## Calculated lattice parameter a and density of crystals of the CsCl type

Calculations with LDA in VASP yielded the lattice parameter a and density of 8 crystals of the CsCl type, which are listed below. The mean atomic mass is not a calculated quantity but follows directly from the chemical formula. LDA usually gives volumes slightly smaller than measured, and hence densities that are slightly too high.

\begin{tabular}{lrrr}
\hline
crystal & a (Å) & density (g/cm³) & mean atomic mass (u) \\
\hline
KBr & 3.84 & 3.5 & 60 \\
AlRh & 2.95 & 8.4 & 65 \\
KCl & 3.64 & 2.6 & 37 \\
HfCo & 3.07 & 13.6 & 119 \\
PdOs & 3.04 & 17.5 & 148 \\
LiMg & 3.35 & 1.4 & 16 \\
KF & 3.09 & 3.3 & 29 \\
KI & 4.13 & 3.9 & 83 \\
\hline
\end{tabular}

In general, a higher density is accompanied by a higher mean atomic mass. One departure from the trend involves AlRh and KI: AlRh has the higher density of the two (8.4 g/cm³ versus 3.9 g/cm³) but the lower mean atomic mass (65 u versus 83 u).

Each atom of KI occupies more volume than in AlRh (35.11 Å³ against 12.86 Å³). This is the whole reason why KI is the less dense of the two despite its heavier atoms, since density is the mean atomic mass divided by the volume per atom. Separating the 4 crystals that contain potassium from the others gives mean values of the density of 3.3 g/cm³ and 10.2 g/cm³, respectively. Down the group, the density does not change monotonically: KF 3.3 g/cm³, KCl 2.6 g/cm³, KBr 3.5 g/cm³, KI 3.9 g/cm³.